Results: densities of states near the Fermi level of crystals of two elements

In the table, 12 crystals of two elements are listed together with their densities of states near the Fermi level, obtained from WC calculations performed in PySCF. All structures were relaxed beforehand with PBE, and these geometries were kept for the present calculations. Unlike the other columns, the mean atomic mass is obtained directly from the composition.

| crystal | mean atomic mass (u) | DOS within 0.2 eV of the Fermi level (states/eV per atom) |
|---|---|---|
| HfC (P6_3/mmc) | 95.3 | 0.1 |
| TiC (P6_3mc) | 29.9 | 0.1 |
| NbN (NiAs type) | 53.5 | 0.2 |
| InAg3 (P-6m2) | 109.6 | 0.3 |
| Cu3Sn (P6_3/mmc) | 77.3 | 0.3 |
| NbN (wurtzite) | 53.5 | 0.3 |
| InAg3 (Cu3Au type) | 109.6 | 0.3 |
| TaW2 (P-3m1) | 182.9 | 0.4 |
| TaAl (WC type) | 104.0 | 0.5 |
| WMo (Cmmm) | 139.9 | 0.6 |
| NiPt (P4/mmm) | 126.9 | 1.4 |
| NiPt (CsCl type) | 126.9 | 1.7 |

When the crystals are compared in pairs, the one with the higher mean atomic mass usually also has the higher density of states near the Fermi level. This does not hold for HfC compared with NbN (wurtzite). With a higher mean atomic mass, 95.3 u versus 53.5 u, HfC nonetheless has a lower density of states near the Fermi level, 0.1 states/eV per atom versus 0.3 states/eV per atom.